Below are 10 crystals that contain bismuth, each with its mean nearest-neighbour distance and transverse speed of sound as calculated with MACE-MPA-0 in MACE.

| crystal | mean nearest-neighbour distance (Å) | transverse speed of sound (km/s) |
|---|---|---|
| LiTiSnBiO6 (R3) | 2.0477 | 2.839 |
| NaZr2BiO6 (C2/m) | 2.0922 | 2.534 |
| GaInBi2O6 (P-6m2) | 2.1146 | 2.384 |
| TaPb2BiO6 (R-3) | 2.1681 | 1.909 |
| Al3Ga4BiAs6 (I-4m2) | 2.5037 | 2.359 |
| Hf3Ru3BiAs2 (P3) | 2.6331 | 2.188 |
| Ca8Bi3PO2 (Amm2) | 2.6714 | 2.546 |
| AgSnBi (R-3m) | 2.8949 | 0.972 |
| BaLiBi (P-6m2) | 3.1524 | 1.521 |
| K5Sr2Bi3 (I4/mmm) | 3.6213 | 1.481 |

LiTiSnBiO6 marks the lower end of the mean nearest-neighbour distance values with 2.0477 Å, and K5Sr2Bi3 the upper end with 3.6213 Å. Ranking the crystals by mean nearest-neighbour distance and by transverse speed of sound gives broadly opposite orders, with a larger mean nearest-neighbour distance usually meaning a lower transverse speed of sound. Ca8Bi3PO2 departs from this tendency: its mean nearest-neighbour distance is larger than that of TaPb2BiO6 (2.6714 Å against 2.1681 Å), yet its transverse speed of sound is higher (2.546 km/s against 1.909 km/s).